Computed density, transverse speed of sound and Poisson's ratio for a set of crystals that contain fluorine

Using SevenNet-0+D3(BJ) as implemented in SevenNet 0.13.0, we computed the density, transverse speed of sound and Poisson's ratio of 8 crystals that contain fluorine, and the table shows them side by side. Not all of these crystals are known to be makeable. Calculations like these cannot settle that, and some of the crystals exist only on paper.

\begin{tabular}{lrrrr}
\hline
crystal & structure & density (g/cm³) & transverse speed of sound (km/s) & Poisson's ratio \\
\hline
Cd2HgF6 & C2/m & 7.20 & 1.46 & 0.41 \\
LiLuF4 & P2/c & 6.33 & 1.78 & 0.40 \\
BaSrCa2F8 & P2/m & 3.96 & 2.61 & 0.33 \\
CsCdCO3F & P-6m2 & 4.83 & 1.84 & 0.37 \\
BaLiGaF6 & P-31c & 4.05 & 2.26 & 0.32 \\
Cd2HgF6 & C2/c & 7.20 & 1.42 & 0.42 \\
RbKMnF4 & I4mm & 3.45 & 2.33 & 0.29 \\
BaSrF4 & Imma & 4.50 & 2.35 & 0.32 \\
\hline
\end{tabular}

The highest Poisson's ratio in the table belongs to Cd2HgF6 (C2/c), at 0.42, and the lowest Poisson's ratio to RbKMnF4, at 0.29. Sorting the table by Poisson's ratio reveals a broad trend: crystals with a higher Poisson's ratio mostly have a higher density too. The rule does not hold for every pair. BaSrCa2F8 has a higher Poisson's ratio than BaSrF4 (0.33 against 0.32), yet a lower density (3.96 g/cm³ against 4.50 g/cm³). Splitting the table helps: the 3 entries that contain cadmium average 0.40 in Poisson's ratio, the remaining ones 0.33.